Films with (110) faces that contain silver: computed work function, mean nearest-neighbour distance and density of states near the Fermi level

The calculations covered 7 films with (110) faces that contain silver. They were done in the unnamed code with PBEsol. The table records the work function, mean nearest-neighbour distance and density of states near the Fermi level for each.

| crystal | crystal structure | film | work function (eV) | mean nearest-neighbour distance (Å) | DOS within 0.2 eV of the Fermi level (states/eV per atom) |
|---|---|---|---|---|---|
| SrAg2(110) | Imma | 4.0 Å | 2.93 | 2.8399 | 0.370 |
| Li2CdAg(110) | – | 9 Å, Ag at the surface | 3.83 | 2.7421 | 0.533 |
| Ag2Au7(110) | – | 13 Å, Ag at the surface | 4.35 | 2.8253 | 0.276 |
| Li3Zn2Ag5(110) | – | 11 Å, Zn at the surface | 4.37 | 2.6687 | 0.354 |
| Cu3Ag5Au(110) | – | 12 Å, Cu at the surface | 4.42 | 2.6865 | 0.313 |
| TiTaAl2Ag4(110) | – | 8 Å, Ta at the surface | 4.55 | 2.6681 | 0.648 |
| Ag3Au11Pd4(110) | – | 8 Å, Pd at the surface | 4.89 | 2.7256 | 0.362 |

Of all the crystals, SrAg2(110) reached the largest mean nearest-neighbour distance: 2.8399 Å. TiTaAl2Ag4(110) had the smallest mean nearest-neighbour distance: 2.6681 Å. Work function and mean nearest-neighbour distance tended to move in opposite directions. A larger work function usually came with a smaller mean nearest-neighbour distance. The tendency failed for Ag3Au11Pd4(110) and Li3Zn2Ag5(110). Ag3Au11Pd4(110) had a larger work function (4.89 eV against 4.37 eV). But its mean nearest-neighbour distance of 2.7256 Å was larger than the 2.6687 Å of Li3Zn2Ag5(110).